Listed below are the density, mean nearest-neighbour distance and formation energy of 13 crystals of three elements, as calculated with r2SCAN in VASP. Of the listed quantities, only the mean atomic mass is not a calculated result, since the formula fixes it.

```
crystal,density (g/cm³),mean atomic mass (u),mean nearest-neighbour distance (Å),formation energy (eV/atom)
Li2SeO4 (Cmcm),3.4,22.41,1.7519,-1.55
TiSiO4 (P-3m1),1.9,23.32,1.6864,-3.06
Sc3AlN4 (P2/c),4.2,27.23,2.1634,-1.94
CrCuS2 (R3m),4.6,44.92,2.2813,-0.77
In4CO4 (Cmc2_1),5.3,59.48,2.0878,-1.10
CsGaCl3 (Fm-3m),3.5,61.80,2.7040,-1.64
HfVN2 (P-6),9.8,64.36,2.0399,-1.42
LaLuO3 (C2/m),8.2,72.38,2.2648,-3.74
AgPSe (Pnma),5.3,72.61,2.2902,-0.08
Ge3Sn4C (P-43m),5.8,88.09,2.4259,0.35
TaNbSe8 (P422),6.6,90.56,2.5668,-0.58
SrPtSn3 (I4mm),8.1,127.77,2.8240,-0.65
GaHgTe2 (I4/mcm),7.4,131.38,2.8415,-0.15
```

The largest mean nearest-neighbour distance in the table belongs to GaHgTe2, at 2.8415 Å, and the smallest to TiSiO4, at 1.6864 Å. Crystals with a higher mean atomic mass mostly have a larger mean nearest-neighbour distance as well, though the rule does not hold for every pair. For HfVN2 and CrCuS2 the tendency is reversed: mean atomic mass 64.36 u against 44.92 u, mean nearest-neighbour distance 2.0399 Å against 2.2813 Å, so HfVN2 has the higher mean atomic mass but the smaller mean nearest-neighbour distance.